Density of states near the Fermi level and Fermi velocity of crystals of space group R-3m

The table lists the density of states near the Fermi level and Fermi velocity of 13 crystals of space group R-3m, calculated with PBE in GPAW.

| crystal | DOS within 0.2 eV of the Fermi level (states/eV per atom) | mean Fermi velocity (×10⁵ m/s) |
|---|---|---|
| NbW | 1.183 | 4.8 |
| VW | 1.139 | 4.4 |
| TaW | 0.946 | 5.6 |
| ZnNiSe2 | 0.651 | 4.8 |
| InSb | 0.597 | 11.2 |
| AlW | 0.558 | 5.8 |
| In2TeS | 0.520 | 6.9 |
| AlAuTe2 | 0.452 | 7.2 |
| Zr2Si | 0.429 | 2.8 |
| BaSi2 | 0.426 | 3.7 |
| Hf2Si | 0.411 | 3.1 |
| Hg2AsBr | 0.342 | 6.2 |
| Cd2AsCl | 0.205 | 5.6 |

Here the Fermi velocity and the density of states near the Fermi level do not vary together in any recognizable way. The Fermi velocity ranges from 2.8 ×10⁵ m/s for Zr2Si to 11.2 ×10⁵ m/s for InSb.